# Films with (010) faces: calculated work function and density of states near the Fermi level

For 8 films with (010) faces, the work function and density of states near the Fermi level given in the table were obtained from PBE calculations performed with GPAW 26.7.0. Prior to these calculations, all structures were relaxed with PBEsol.

```
crystal        crystal structure                     film  work function (eV)  DOS within 0.2 eV of the Fermi level (states/eV per atom)
Li3Ga2Pd(010)                  –   9 Å, Pd at the surface                 4.3                                                        0.5
CuAg2Sn(010)              P2_1/m                    6.8 Å                 4.4                                                        0.4
TiSi(010)                   Cmmm                    8.3 Å                 3.6                                                        0.8
HfWO4(010)                  Pmmm                   10.3 Å                 5.6                                                        0.3
Ta3B4(010)                  Immm                    4.9 Å                 4.5                                                        0.7
BaSr(010)                   Cmmm                   10.1 Å                 2.5                                                        1.2
Pt2SiGe(010)                   –  12 Å, Ge at the surface                 4.6                                                        0.5
TiAl2(010)                  Cmmm                   18.1 Å                 4.3                                                        0.5
```

The work function ranges from 2.5 eV for BaSr(010) to 5.6 eV for HfWO4(010). The density of states near the Fermi level tends to decrease as the work function increases, so that crystals whose work function is larger mostly show a lower density of states near the Fermi level. This trend does not hold for every pair, however. Of Ta3B4(010) and Li3Ga2Pd(010), Ta3B4(010) has the larger work function (4.5 eV against 4.3 eV), yet its density of states near the Fermi level (0.7 states/eV per atom) is higher than that of Li3Ga2Pd(010) (0.5 states/eV per atom). A further exception concerns Pt2SiGe(010) and CuAg2Sn(010): although Pt2SiGe(010) has the larger work function (4.6 eV against 4.4 eV), its density of states near the Fermi level of 0.5 states/eV per atom is higher than the 0.4 states/eV per atom found for CuAg2Sn(010).